For 11 point defects in crystals that contain potassium, the maximum gap near the Fermi level and substitution energy were calculated with PBE. The calculations were run in GPAW 26.7.0, and the results are collected in the table below.

\begin{tabular}{lrrrr}
\hline
crystal & crystal structure & defect & max. gap near the Fermi level (eV) & substitution energy (eV) \\
\hline
K2BiSbO6 & R3 & Ru-doped, cell of 40 atoms & 0.71 & 2.015 \\
K2O & P-3 & Cl-doped, cell of 27 atoms & 1.09 & -0.070 \\
KBa2AsBr2 & P-6m2 & Ca-doped, cell of 24 atoms & 1.09 & 0.357 \\
KNbO3 & R3m & W-doped, cell of 35 atoms & 1.56 & 2.329 \\
K2PH4N & Pm & Rb-doped, cell of 32 atoms & 2.01 & 0.031 \\
KYC4 & C2/m & Ca-doped, cell of 36 atoms & 2.33 & 2.775 \\
RbKH2 & R-3m & Na-doped, cell of 28 atoms & 3.08 & 0.334 \\
K6BrCl5 & P2/m & Sr-doped, cell of 24 atoms & 4.39 & 0.912 \\
CsK3Cl4 & C2/m & Ba-doped, cell of 32 atoms & 4.76 & 0.787 \\
KBiF6 & Ia-3 & Rb-doped, cell of 32 atoms & 4.94 & -0.044 \\
KAlF4 & I-4m2 & Sr-doped, cell of 48 atoms & 6.28 & 0.798 \\
\hline
\end{tabular}

The maximum gap near the Fermi level and the substitution energy appear to vary independently of each other within this set.

Only neutral defects are considered. The energies assume that atoms are exchanged with the pure elements.